**Crystals that contain tellurium: effective electron mass and band gap**

I run PBE calculations in CP2K 2026.2 for 10 crystals that contain tellurium, and the table shows the resulting effective electron mass and band gap. I relaxed the crystal structures beforehand with PBEsol, a different method from the one behind these values. Unlike the other columns, the mean atomic mass follows directly from the formula.

```
crystal          mean atomic mass (u)  electron mass (mₑ)  band gap (eV)
Pb3TeSeS (P3m1)                   143                 0.1            0.4
GePbTeS (R3m)                     110                 0.1            0.4
MnAl2Te4 (Fmm2)                    88                 0.6            0.5
Ge5Te3S2 (Cm)                      81                 0.2            0.5
Ba2WTeO8 (I-4)                     60                 1.0            3.3
Ta2Te2O9 (Fdd2)                    59                 0.9            2.8
W2TeO9 (P-3m1)                     53                 0.6            1.9
WTeO6 (P2_1)                       51                 0.6            0.4
V2Te2O9 (Fdd2)                     39                 8.7            2.1
Mg8TeSeS6 (Pm)                     37                 0.2            1.9
```

- As a rule, though not a strict one, a crystal with a larger band gap also has a larger effective electron mass.
- Compare Ge5Te3S2 with WTeO6. The band gap is 0.5 eV for Ge5Te3S2 and 0.4 eV for WTeO6. The effective electron mass is 0.2 mₑ and 0.6 mₑ. So Ge5Te3S2 has the larger band gap and yet the smaller effective electron mass.
- Averaged over the crystals that contain oxygen, 5 in all, the band gap is 2.1 eV. For the rest it is 0.7 eV.